Calculations with PBEsol in the unnamed code gave the defect formation energy and outward shift of the neighbours shown below for 6 sulfur vacancies.

```
crystal     crystal structure                                                                defect  defect formation energy (eV)  mean outward shift of neighbours (Å)
Zn4SeS3                  P3m1                             S vacancy (site 2 of 3), cell of 31 atoms                          3.81                                -0.201
Zn3Cd4SeS6                R3m                             S vacancy (site 5 of 6), cell of 41 atoms                          3.79                                -0.152
ScInCS                   P3m1                                           S vacancy, cell of 35 atoms                          3.75                                -0.127
Mg2SnS3                  Immm                             S vacancy (site 1 of 2), cell of 29 atoms                          2.92                                 0.001
Cd5Te2SeS2                R3m                             S vacancy (site 2 of 2), cell of 29 atoms                          2.56                                -0.159
ZnCd3S4                 P-42m  S vacancy, −0.5% biaxial strain in the (001) plane, cell of 31 atoms                          2.53                                -0.260
```

The defect formation energy does not follow the outward shift of the neighbours in any clear way here. Of all entries, the S vacancy in Mg2SnS3 has the largest outward shift of the neighbours (0.001 Å). The smallest belongs to the S vacancy in ZnCd3S4 (-0.260 Å).